**Computed work function, surface energy and density of states near the Fermi level of films that contain antimony**

All values in the table below are results of calculations with r2SCAN in the unnamed plane-wave code. They give the work function, surface energy and density of states near the Fermi level of 8 films that contain antimony.

| crystal | crystal structure | film | work function (eV) | surface energy (J/m²) | DOS within 0.2 eV of the Fermi level (states/eV per atom) |
|---|---|---|---|---|---|
| Zr6ZnSb2(10-10) | P-62m | 13.2 Å | 3.66 | 1.68 | 0.93 |
| Cu3SbTe4(100) | I-42m | 6.0 Å | 5.13 | 0.46 | 0.50 |
| La2SbTe3(100) | P4/nmm | 4.4 Å | 5.32 | 0.50 | 0.53 |
| InNiPdSb(100) | Pmn2_1 | 7.3 Å | 4.53 | 1.06 | 0.42 |
| ThSb2(100) | P4/nmm | 6.5 Å | 4.10 | 1.10 | 0.79 |
| Nb2SbC(11-20) | P6_3/mmc | 5.0 Å | 4.07 | 1.84 | 0.69 |
| NiSb2(010) | Pnnm | 12.5 Å | 4.65 | 0.85 | 0.50 |
| Ga3Sb2N(100) | I-4m2 | 5.8 Å | 4.53 | 0.41 | 0.18 |

With respect to the work function, the extremes are La2SbTe3(100) at 5.32 eV and Zr6ZnSb2(10-10) at 3.66 eV. A larger work function goes, as a rule, with a lower surface energy. An exception is La2SbTe3(100) compared with Ga3Sb2N(100). Although La2SbTe3(100) has the larger work function, 5.32 eV against 4.53 eV, its surface energy of 0.50 J/m² is higher than the 0.41 J/m² of Ga3Sb2N(100). With almost equal work function, at 4.10 eV for ThSb2(100) and 4.07 eV for Nb2SbC(11-20), the two crystals differ distinctly in surface energy, at 1.10 J/m² and 1.84 J/m² respectively.